The table below lists the ionisation energy, mean nearest-neighbour distance and electron affinity of 20 films with (100) faces, all calculated with PBE in GPAW.

\begin{tabular}{lrrrrr}
\hline
crystal & crystal structure & film & ionisation energy (eV) & mean nearest-neighbour distance (Å) & electron affinity (eV) \\
\hline
Sr2TiSnO6(100) & I4/m & 8.5 Å & 6.098 & 2.05 & 3.7 \\
CaTa2O6(100) & P4\_2/mnm & 7.4 Å & 7.633 & 1.95 & 4.5 \\
GeSnO4(100) & P-42\_1m & 4.7 Å & 8.338 & 1.83 & 5.9 \\
CsLiBr2(100) & P4/nmm & 15.7 Å & 5.947 & 2.82 & 1.7 \\
CO2(100) & P4\_12\_12 & 8.2 Å & 9.329 & 1.31 & 4.2 \\
YZnAsO(100) & P4/nmm & 7.9 Å & 3.632 & 2.31 & 2.7 \\
GaInSbAs(100) & Pmm2 & 6.6 Å & 4.618 & 2.64 & 4.5 \\
SiGeN2O(100) & P2\_1 & 4.8 Å & 6.879 & 1.67 & 4.3 \\
Zn3SO2(100) & Imm2 & 5.2 Å & 5.995 & 1.98 & 4.1 \\
AlGa2SbAs2(100) & I-4m2 & 4.2 Å & 4.970 & 2.47 & 3.9 \\
Ga3SbAs2(100) & I-4m2 & 8.4 Å & 4.697 & 2.52 & 4.0 \\
Sc2GeTe2Se2(100) & Imm2 & 5.7 Å & 4.798 & 2.63 & 4.1 \\
Al3B2P5(100) & Imm2 & 5.4 Å & 5.292 & 2.12 & 5.2 \\
Si3GeC2(100) & Imm2 & 8.1 Å & 5.137 & 1.96 & 4.9 \\
AlGa2As3(100) & I-4m2 & 10.2 Å & 5.063 & 2.48 & 4.2 \\
Cs2PdI6(100) & I4/mmm & 18.5 Å & 5.884 & 3.00 & 5.4 \\
Ga2BAs3(100) & Imm2 & 3.8 Å & 5.194 & 2.17 & 3.8 \\
Al5AsP4(100) & I-4 & 13.2 Å & 5.059 & 2.37 & 4.6 \\
ZrO2(100) & – & 9 Å, Zr at the surface & 5.057 & 2.06 & 2.2 \\
ZrGeO4(100) & Cmmm & 13.2 Å & 7.683 & 1.93 & 6.6 \\
\hline
\end{tabular}

- Of all the crystals in the table, Cs2PdI6(100) has the largest mean nearest-neighbour distance, 3.00 Å, and CO2(100) the smallest, 1.31 Å.
- If we order the crystals by ionisation energy, the mean nearest-neighbour distance mostly decreases along the list, so a higher ionisation energy tends to come with a smaller mean nearest-neighbour distance.
- One exception is Cs2PdI6(100) compared with YZnAsO(100). Its ionisation energy of 5.884 eV exceeds the 3.632 eV of YZnAsO(100), while its mean nearest-neighbour distance of 3.00 Å is larger than the 2.31 Å of YZnAsO(100).
- Compare Zn3SO2(100) and Cs2PdI6(100). Their ionisation energy is almost equal (5.995 eV and 5.884 eV), while the mean nearest-neighbour distance is 1.98 Å for the first and 3.00 Å for the second.